The table below lists the mean nearest-neighbour distance and density of states near the Fermi level of 11 crystals that contain zirconium, calculated with r2SCAN in the unnamed code. Whether every crystal listed here can actually be made is not something these calculations establish. Some of them exist only on paper.

| crystal | mean nearest-neighbour distance (Å) | DOS within 0.2 eV of the Fermi level (states/eV per atom) |
|---|---|---|
| ZrTi2TaN4 (C2/m) | 2.131 | 0.4 |
| ZrTi2O (Cmmm) | 2.144 | 0.6 |
| ZrTiMo2N4 (P3m1) | 2.153 | 0.3 |
| Zr2Pt3Ir3B2 (P4mm) | 2.224 | 0.4 |
| ZrWSi2 (P-6m2) | 2.459 | 0.7 |
| ZrWSi (P3m1) | 2.539 | 0.5 |
| ZrVSi2 (P4/mmm) | 2.568 | 0.7 |
| LiZrNbCu (Pmm2) | 2.628 | 0.7 |
| LiZrNbAu (Pmm2) | 2.683 | 0.7 |
| Zr3Mo2 (R-3m) | 2.757 | 0.9 |
| Zr2Rh (I4/mcm) | 2.802 | 1.3 |

At the top of the density of states near the Fermi level range sits Zr2Rh with 1.3 states/eV per atom. At the bottom is ZrTiMo2N4 with 0.3 states/eV per atom. By and large, mean nearest-neighbour distance increases along with density of states near the Fermi level across these crystals. One exception: ZrTi2O has the higher density of states near the Fermi level (0.6 states/eV per atom against 0.4 states/eV per atom for Zr2Pt3Ir3B2), yet its mean nearest-neighbour distance (2.144 Å) is smaller than that of Zr2Pt3Ir3B2 (2.224 Å). For the 3 entries that contain titanium, the mean density of states near the Fermi level comes to 0.4 states/eV per atom. For the rest it is 0.7 states/eV per atom.